Values of minimum direct gap and effective hole mass for crystals of three elements

The table below lists the minimum direct gap and effective hole mass of 8 crystals of three elements, calculated with WC in Quantum ESPRESSO 7.5. The geometries come from an earlier relaxation with PBE.

```
crystal   structure  minimum direct gap (eV)  hole mass (mₑ)
TlReS4     I4_1/amd                    1.094           0.776
Ge5SnN8       F-43m                    1.347           0.955
AlTlH4         C2/c                    1.392           0.473
Na2ZnTe2     P2_1/c                    1.617           0.438
LuNbO4        P-4m2                    2.062           1.496
ScNbO4        P-4m2                    2.104           1.416
Pb2Bi2O5     P2_1/c                    2.238           1.171
LaScO3         P3m1                    3.625           1.890
```

Of the crystals listed, LaScO3 has the largest minimum direct gap, at 3.625 eV, and TlReS4 has the smallest, at 1.094 eV. As a rule, though with some exceptions, the effective hole mass is larger for crystals whose minimum direct gap is larger. Against this tendency, the effective hole mass of Na2ZnTe2 is smaller than that of TlReS4, 0.438 mₑ as opposed to 0.776 mₑ, even though Na2ZnTe2 has the larger minimum direct gap of the two (1.617 eV as opposed to 1.094 eV).